**Density and lattice parameter a in crystals of space group P6/mmm that contain silicon**

The table holds calculated density and lattice parameter a. It covers 12 crystals of space group P6/mmm that contain silicon. The calculations used PET-OMat-S in UPET.

| crystal | density (g/cm³) | a (Å) |
|---|---|---|
| YAg3Si2 | 6.82 | 5.6257 |
| YRu3Si2 | 7.67 | 5.5342 |
| CaZrIr6Si4 | 11.94 | 5.5289 |
| HfPt6Si6 | 12.31 | 5.5012 |
| NaRu3Si2 | 6.54 | 5.5008 |
| SmNi2Si3 | 6.71 | 5.1315 |
| FeSi | 5.34 | 4.8253 |
| NbSi2 | 5.55 | 4.4090 |
| BaSi2 | 4.22 | 4.1677 |
| ThSi2 | 7.79 | 4.1267 |
| LaSi2 | 5.00 | 4.1265 |
| YSi2 | 4.20 | 4.1112 |

HfPt6Si6 has the highest density in the table, 12.31 g/cm³. YSi2 has the lowest density, 4.20 g/cm³. In most cases a larger lattice parameter a goes with a higher density. This is a tendency, not a law. An exception: NaRu3Si2 has a larger lattice parameter a than ThSi2 (5.5008 Å against 4.1267 Å). Its density is lower all the same (6.54 g/cm³ against 7.79 g/cm³). Compare HfPt6Si6 and NaRu3Si2. Lattice parameter a: 5.5012 Å and 5.5008 Å. Density: 12.31 g/cm³ and 6.54 g/cm³. Similar lattice parameter a, different density.